**Maximum atomic spin moment and gap between filled and empty levels across point defects in crystals that contain titanium**

The maximum atomic spin moment and gap between filled and empty levels below are computed values. We got them with AM05 in SIESTA 5.4.2, for 6 point defects in crystals that contain titanium. One thing to know: the crystal structures came from an earlier relaxation with r2SCAN.

```
crystal    crystal structure                               defect  max. spin moment of an atom (μB)  gap between filled and empty levels (eV)
TiZnO3                   R-3         Zn vacancy, cell of 39 atoms                               0.1                                     0.000
HfTiO4               P-42_1m           Cl-doped, cell of 24 atoms                               0.3                                     0.000
Li2TiO3                 C2/c  Li-on-Ti antisite, cell of 36 atoms                               0.6                                     0.000
La2Ti2O7              Cmc2_1            V-doped, cell of 44 atoms                               0.8                                     0.342
TiVO3                    R3c           Mg-doped, cell of 40 atoms                               1.9                                     0.261
Ti2GaCuO6                 R3           Co-doped, cell of 40 atoms                               2.0                                     0.267
```

For the maximum atomic spin moment, the two ends are Co-doped Ti2GaCuO6 at 2.0 μB and the Zn vacancy in TiZnO3 at 0.1 μB. Put the maximum atomic spin moment next to the gap between filled and empty levels. Mostly, when one goes up, so does the other. The trend isn't perfect. Compare Mg-doped TiVO3 with V-doped La2Ti2O7. Maximum atomic spin moment: 1.9 μB and 0.8 μB. Gap between filled and empty levels: 0.261 eV and 0.342 eV. So Mg-doped TiVO3 has the larger maximum atomic spin moment, but its gap between filled and empty levels is smaller.